For 6 crystals of space group R3, we calculated the mean nearest-neighbour distance, formation energy and elastic constant C11 with MACE-MPA-0 in MACE 0.3.16, and the results are collected below.

```
crystal     mean nearest-neighbour distance (Å)  formation energy (eV/atom)  C11 (GPa)
TiAl3O6                                   1.885                       -3.07     408.18
Lu2AlGaO6                                 2.007                       -3.16     312.09
Y2ScInO6                                  2.153                       -3.18     256.86
AlBi3O6                                   2.076                       -1.71     125.08
Ga5SbAs4P2                                2.443                       -0.24      82.36
NaLiTaNbS6                                2.387                       -0.89      60.74
```

In this set, NaLiTaNbS6 has the lowest elastic constant C11, at 60.74 GPa, and TiAl3O6 the highest elastic constant C11, at 408.18 GPa. The elastic constant C11 and the mean nearest-neighbour distance run roughly against each other in this table, in that a higher elastic constant C11 usually comes with a smaller mean nearest-neighbour distance. This does not hold for Y2ScInO6 and AlBi3O6. The elastic constant C11 of Y2ScInO6 is higher (256.86 GPa against 125.08 GPa), but its mean nearest-neighbour distance of 2.153 Å is larger than the 2.076 Å of AlBi3O6.

Whether all of these crystals can be made is not something these calculations show. Some of them have only ever been modelled.